This table lists the change in volume per atom, distance to the site's neighbours and substitution energy of 18 zinc-doped crystals that contain silicon. All values were calculated with PET-OMat-S in UPET.

| crystal | crystal structure | defect | change in volume (%) | mean distance to neighbours (Å) | substitution energy (eV) |
|---|---|---|---|---|---|
| Pt2SiGe | Pmc2_1 | Zn-doped, cell of 32 atoms | 0.137 | 2.7407 | -0.03 |
| NiPtSi2 | Pmn2_1 | Zn-doped, cell of 32 atoms | 1.537 | 2.6762 | 1.71 |
| CdAg2SiS4 | Pmn2_1 | Zn-doped, cell of 32 atoms | -1.722 | 2.4034 | -0.15 |
| SiC | wurtzite | Zn-doped, cell of 36 atoms | 1.228 | 2.0507 | 4.02 |
| Ti2SiGe | Pmmm | Zn-doped, cell of 32 atoms | -0.291 | 2.8060 | 0.50 |
| Co3PdSi3Ge | R3 | Zn-doped, cell of 32 atoms | -0.479 | 2.6577 | -0.40 |
| AlMoSi | P3_212 | Zn-doped, cell of 27 atoms | 0.081 | 2.6857 | 1.10 |
| Pt4SiGe | C2/m | Zn-doped, cell of 24 atoms | 0.186 | 2.5611 | 0.89 |
| VCoSi | half-Heusler | Zn-doped, cell of 24 atoms | 0.779 | 2.4129 | 2.36 |
| Li2MgSi | P-43m | Zn-doped, cell of 32 atoms | 0.264 | 2.6052 | 0.73 |
| CuRh2Si | Heusler | Zn-doped, cell of 32 atoms | 0.353 | 2.5473 | -0.57 |
| CdSiO3 | R32 | Zn-doped, cell of 40 atoms | -1.044 | 1.9173 | -1.16 |
| CoSi2 | fluorite | Zn-doped, cell of 24 atoms | 2.599 | 2.4616 | 2.32 |
| CdSiP2 | I-42d | Zn-doped, cell of 32 atoms | 1.131 | 2.3596 | 1.12 |
| Co2PdPtSi4 | Pm | Zn-doped, cell of 32 atoms | 1.421 | 2.6023 | 2.11 |
| NiCuSi | half-Heusler | Zn-doped, cell of 24 atoms | 0.697 | 2.3626 | -0.32 |
| ZrSiS | P4/nmm | Zn-doped, cell of 24 atoms | 0.243 | 2.6869 | 0.93 |
| WSiGe | I4mm | Zn-doped, cell of 27 atoms | -0.120 | 2.6888 | 0.37 |

- The substitution energy spans a range from -1.16 eV for Zn-doped CdSiO3 to 4.02 eV for Zn-doped SiC.
- Crystals with a higher substitution energy tend to have a larger change in volume per atom as well.
- Compare Zn-doped Ti2SiGe with Zn-doped CuRh2Si. The substitution energy is 0.50 eV for Zn-doped Ti2SiGe and -0.57 eV for Zn-doped CuRh2Si. By the tendency, you would expect the opposite of what we find: the change in volume per atom of Zn-doped Ti2SiGe is smaller, -0.291 % against 0.353 %.
- Zn-doped AlMoSi and Zn-doped NiCuSi are another exception. Zn-doped AlMoSi has the higher substitution energy (1.10 eV against -0.32 eV). Yet its change in volume per atom is smaller: 0.081 % against 0.697 %.
- Here is a pair with almost the same substitution energy: Zn-doped VCoSi at 2.36 eV, Zn-doped CoSi2 at 2.32 eV. The change in volume per atom tells them apart. It is 0.779 % for Zn-doped VCoSi and 2.599 % for Zn-doped CoSi2.

All defects here are neutral, and their energies refer to atoms exchanged with the pure elements.